For 11 crystals of three elements the density of states near the Fermi level and Fermi velocity were computed with optB86b-vdW, using VASP, and the results are listed below. All structures used here come from an earlier relaxation with r2SCAN.

```
crystal              DOS within 0.2 eV of the Fermi level (states/eV per atom)  mean Fermi velocity (×10⁵ m/s)
PaSO (half-Heusler)                                                      1.467                            1.33
AlWN2 (P3m1)                                                             0.680                            2.40
TaWN2 (P3m1)                                                             0.765                            2.56
NiPtRu2 (Pmmm)                                                           1.461                            2.90
Ta2CN (P3m1)                                                             0.572                            3.45
Ta2NbIr (Heusler)                                                        0.454                            3.55
TaNbAs2 (R-3m)                                                           0.879                            4.79
TaNbSi2 (R-3m)                                                           0.644                            4.85
CoPtO2 (R-3m)                                                            0.205                            5.63
ZrTiN2 (P4/mmm)                                                          0.424                            7.17
AlCuAg (Imm2)                                                            0.225                           10.93
```

If you compare Fermi velocities and densities of states near the Fermi level, the crystals with the higher Fermi velocities mostly have the lower densities of states near the Fermi level. The trend does not hold everywhere. NiPtRu2 has a higher Fermi velocity than AlWN2 (2.90 ×10⁵ m/s vs. 2.40 ×10⁵ m/s), and still its density of states near the Fermi level (1.461 states/eV per atom) is higher than that of AlWN2 (0.680 states/eV per atom). The density of states near the Fermi level is highest for PaSO, with 1.467 states/eV per atom, and lowest for CoPtO2, with 0.205 states/eV per atom.